We calculated the lattice parameter a, elastic constant C12 and minimum optical phonon frequency of 8 crystals of the Cu3Au type with PBEsol in VASP. The table collects the results.

```
crystal   a (Å)  C12 (GPa)  min. optical phonon at Γ (cm⁻¹)
VZn3     3.7654        102                              161
Pd3Ir    3.8571        208                              143
HfZn3    3.9739        101                              114
TaGa3    3.9773        131                               98
TaAg3    4.0932        146                               73
Zn3Sn    4.1154         53                               25
YIn3     4.5673         44                               96
SrPb3    4.9408         29                               15
```

In general, the minimum optical phonon frequency is lower for crystals whose lattice parameter a is larger. Against this tendency, YIn3 has a larger lattice parameter a than TaAg3 (4.5673 Å and 4.0932 Å) and still a higher minimum optical phonon frequency (96 cm⁻¹ and 73 cm⁻¹).

The lattice parameter a ranges from 3.7654 Å for VZn3 to 4.9408 Å for SrPb3. Averaged over the 3 crystals that contain zinc, the lattice parameter a is 3.9516 Å. The remaining crystals average 4.2871 Å.